Point defects in crystals that contain molybdenum compared by change in volume per atom and distance to the site's neighbours

Each row of the table belongs to one of 12 point defects in crystals that contain molybdenum and gives change in volume per atom and distance to the site's neighbours, calculated with MACE-MPA-0+D3(BJ) in MACE.

| crystal | crystal structure | defect | change in volume (%) | mean distance to neighbours (Å) |
|---|---|---|---|---|
| Mo4TeSe5S2 | P3m1 | N-doped, cell of 36 atoms | -0.769 | 2.04 |
| WMo3Se2S6 | P3m1 | P-doped, cell of 36 atoms | -0.241 | 2.39 |
| WMo2Si6 | C222 | 16.7% Al | 1.709 | 2.62 |
| Mo2SeS3 | Pmn2_1 | 25% Sb | 5.922 | 2.65 |
| MoSeS | P-6m2 | 25% N | -2.842 | 2.04 |
| WMoTeSe3 | P3m1 | In-doped, cell of 24 atoms | 2.391 | 2.80 |
| W2Mo2Se5S3 | P3m1 | V-doped, cell of 36 atoms | -0.098 | 2.42 |
| W3MoSe7S | P3m1 | Br-doped, cell of 48 atoms | 1.153 | 2.63 |
| W2MoS6 | Cm | V-doped, cell of 36 atoms | -0.167 | 2.35 |
| Mo4Se7S | R3m | N-doped, cell of 24 atoms | -1.676 | 2.01 |
| Mo4Se5S3 | P3m1 | V-doped, cell of 36 atoms | 0.019 | 2.42 |
| WMoS4 | P-6m2 | 6.25% As, −3% biaxial strain in the (0001) plane | 0.747 | 2.55 |

Of the crystals in the table, Mo2SeS3 with 25% Sb has the largest change in volume per atom, 5.922 %, and MoSeS with 25% N the smallest change in volume per atom, -2.842 %. A tendency is clear: where the distance to the site's neighbours is larger, the change in volume per atom is mostly larger too. Against the trend, the change in volume per atom of P-doped WMo3Se2S6 (-0.241 %) is smaller than that of V-doped W2MoS6 (-0.167 %), even though the distance to the site's neighbours of P-doped WMo3Se2S6 is larger, 2.39 Å against 2.35 Å. The distance to the site's neighbours hardly separates Mo2SeS3 with 25% Sb (2.65 Å) from Br-doped W3MoSe7S (2.63 Å). Their change in volume per atom, however, does: 5.922 % for Mo2SeS3 with 25% Sb and 1.153 % for Br-doped W3MoSe7S.